**Band gap and electron affinity in a set of sheets that contain selenium**

For 9 sheets that contain selenium the calculated band gap and electron affinity are given below. The calculations used r2SCAN+D3(BJ) and were run in VASP. The structures used here come from earlier relaxations with PBE+D3(BJ).

```
crystal       form  band gap (eV)  electron affinity (eV)
GeSn3Se8  2 layers          0.521                     5.6
Bi2Se3    3 layers          0.610                     5.1
InBiSe3   2 layers          0.738                     5.2
As2Se3    2 layers          0.920                     4.4
Sb2Se3    3 layers          0.950                     4.2
Sn3Se2S4  2 layers          1.178                     5.2
In2TeSe   2 layers          1.188                     4.5
GaSe      3 layers          1.705                     3.8
P2Se3     2 layers          1.869                     3.7
```

P2Se3 has the largest band gap here, at 1.869 eV, and GeSn3Se8 the smallest, at 0.521 eV. On the whole, the band gap falls as the electron affinity rises: where the electron affinity is larger, the band gap is mostly smaller. Sn3Se2S4 and As2Se3 go against this tendency. Sn3Se2S4 has the larger electron affinity (5.2 eV against 4.4 eV), yet its band gap is larger (1.178 eV against 0.920 eV).